The table below lists the lattice parameter b and mean nearest-neighbour distance of 9 crystals of space group Immm that contain nitrogen, which I calculated with LDA in VASP.

| crystal | b (Å) | mean nearest-neighbour distance (Å) |
|---|---|---|
| Sc2InN3 | 4.5002 | 2.2063 |
| Sc4InN5 | 4.4724 | 2.2037 |
| TaNb2CN2 | 4.3783 | 2.1711 |
| Sc2GaN3 | 4.4290 | 2.1508 |
| La2TaN3O | 4.0213 | 2.1234 |
| Sc2AlN3 | 4.3834 | 2.1108 |
| Sc3Al2N5 | 4.3525 | 2.1059 |
| AlGa2N3 | 4.1341 | 2.0510 |
| Lu2TaN3O | 3.9373 | 2.0194 |

In terms of lattice parameter b, Sc2InN3 was at the top with 4.5002 Å and Lu2TaN3O at the bottom with 3.9373 Å. Crystals with a larger lattice parameter b mostly had a larger mean nearest-neighbour distance as well. This did not hold for Sc3Al2N5 compared with La2TaN3O. With a larger lattice parameter b of 4.3525 Å against 4.0213 Å, Sc3Al2N5 still had a smaller mean nearest-neighbour distance, 2.1059 Å against 2.1234 Å. Taking only the 5 crystals that contain scandium, I got a mean lattice parameter b of 4.4275 Å. The others gave a mean of 4.1178 Å.